## Ionisation energy, mean nearest-neighbour distance, electron affinity and band gap of films that contain sulfur

The table lists the ionisation energy, mean nearest-neighbour distance, electron affinity and band gap of 12 films that contain sulfur. All values were calculated with r2SCAN in the unnamed plane-wave code.

| crystal | crystal structure | film | ionisation energy (eV) | mean nearest-neighbour distance (Å) | electron affinity (eV) | band gap (eV) |
|---|---|---|---|---|---|---|
| ScTlS2(11-20) | P6_3/mmc | 7.5 Å | 4.97 | 2.611 | 2.889 | 2.085 |
| RuS2(001) | Pa-3 | 8.4 Å | 5.13 | 2.212 | 4.052 | 1.075 |
| Mg6Se5S(010) | C2/m | 17.2 Å | 5.16 | 2.630 | 3.401 | 1.754 |
| Hg5Te2S3(11-20) | R3m | 4.4 Å | 5.45 | 2.520 | 3.823 | 1.631 |
| Al2In2S5O(100) | C2 | 18.1 Å | 5.92 | 2.225 | 4.597 | 1.323 |
| InCdSbS(11-20) | R3m | 8.8 Å | 5.34 | 2.589 | 3.819 | 1.521 |
| Mg2CdSeS2(100) | Cmc2_1 | 18.5 Å | 6.42 | 2.457 | 3.352 | 3.069 |
| Be4CdSe2S3(11-20) | R3m | 3.6 Å | 6.61 | 2.078 | 2.988 | 3.626 |
| Zn6Cd2SeS7(11-20) | – | 8 Å, Se at the surface | 6.39 | 2.315 | 3.650 | 2.736 |
| CdHgS2(100) | Pna2_1 | 3.6 Å | 5.74 | 2.459 | 4.023 | 1.714 |
| Zn2CdHg3Se3S3(10-10) | P31m | 6.2 Å | 6.19 | 2.388 | 4.122 | 2.065 |
| CuSiAsS(11-20) | R3m | 9.4 Å | 5.26 | 2.211 | 4.813 | 0.449 |

- The electron affinity and the band gap tend to move in opposite directions. A crystal with a larger electron affinity usually has a smaller band gap.
- Compare Zn2CdHg3Se3S3(10-10) with InCdSbS(11-20). The electron affinity is larger for Zn2CdHg3Se3S3(10-10) (4.122 eV) than for InCdSbS(11-20) (3.819 eV). But the band gap of Zn2CdHg3Se3S3(10-10) (2.065 eV) is larger than that of InCdSbS(11-20) (1.521 eV).
- The same happens with Mg2CdSeS2(100) and ScTlS2(11-20). Mg2CdSeS2(100) has a larger electron affinity than ScTlS2(11-20), 3.352 eV compared with 2.889 eV. Its band gap is larger, though: 3.069 eV compared with 2.085 eV.
- Compare Mg6Se5S(010) and Mg2CdSeS2(100). Their electron affinity is nearly equal, at 3.401 eV and 3.352 eV. Their band gap differs clearly, at 1.754 eV and 3.069 eV.